I calculated the minimum direct gaps of 17 crystals that contain lutetium with HSE06@PBE in GPAW, and the results are in the table below. The crystal structures were relaxed beforehand with a different method, PBEsol. The mean atomic mass is given by the formula alone, so it is not a calculated result.

```
crystal	minimum direct gap (eV)	mean atomic mass (u)
Cs2LuAgI6 (Fm-3m)	3.24	131
LuTeF (R-3m)	1.58	107
Lu2HgS4 (spinel)	1.31	97
LuSeF (R-3m)	3.63	91
Lu3InN4 (C2/m)	2.53	87
RbLuS2 (R-3m)	4.16	81
LuSF (R-3m)	4.37	75
LaLuO3 (R-3c)	6.29	72
Lu2MgS4 (I-42d)	3.43	72
LuYO3 (R-3c)	5.46	62
LuGa2BiO6 (P4/mmm)	3.80	62
NaLiLu2O4 (I-4m2)	6.33	55
LuGa2InO6 (P-3m1)	3.97	53
LaLuAl2O6 (P4/nbm)	5.26	46
LuPO4 (I4_1/amd)	8.00	45
LuYAl2O6 (P-3m1)	5.94	41
LuYSi2O7 (C2)	6.80	39
```

Looking down the columns, the crystals with the larger minimum direct gap usually have the lower mean atomic mass. This does not hold for LaLuO3 and LuGa2InO6. Although LaLuO3 has a larger minimum direct gap, 6.29 eV against 3.97 eV, its mean atomic mass of 72 u is higher than the 53 u of LuGa2InO6. In the series LuSF 4.37 eV, LuSeF 3.63 eV, LuTeF 1.58 eV, only one element changes, moving down a group of the periodic table, and the minimum direct gap falls at every step. If you separate the 9 crystals that contain oxygen from the others, the mean minimum direct gap comes to 5.76 eV for them and 3.03 eV for the rest.